## Calculated formation energy, volume per atom and bulk modulus across crystals that contain zirconium

This table gives the formation energy, volume per atom and bulk modulus of 10 crystals that contain zirconium. Every value was computed with PET-OMat-S using UPET. Calculations like these say nothing about whether all the crystals can be made. Some of them exist only on paper.

| crystal | formation energy (eV/atom) | volume per atom (Å³) | bulk modulus (GPa) |
|---|---|---|---|
| ZrAg3B2 (P6/mmm) | 0.5598 | 14.679 | 140 |
| Zr2Ta3 (R-3m) | 0.1300 | 19.793 | 133 |
| ZrCo6Si4Ge2 (P3m1) | -0.5170 | 12.443 | 188 |
| ZrTi2CrC4 (C2/m) | -0.5414 | 10.521 | 227 |
| ZrHf2WC4 (C2/m) | -0.7370 | 11.991 | 254 |
| ZrHfAs4 (Pmn2_1) | -0.7819 | 19.175 | 111 |
| Zr2HfTiSi4 (Pm) | -0.8516 | 16.935 | 142 |
| Zr4Nb2C3N3 (Pm) | -1.2530 | 12.082 | 245 |
| ZrTi7N8 (C2/m) | -1.7619 | 9.963 | 265 |
| ZrHfTiN3 (Imm2) | -1.7776 | 11.229 | 248 |

As a rule, though not always, the entries with a higher bulk modulus show a smaller volume per atom. For ZrHf2WC4 (bulk modulus 254 GPa, volume per atom 11.991 Å³) and ZrTi2CrC4 (bulk modulus 227 GPa, volume per atom 10.521 Å³), the tendency fails: the higher bulk modulus belongs to ZrHf2WC4, yet its volume per atom is larger.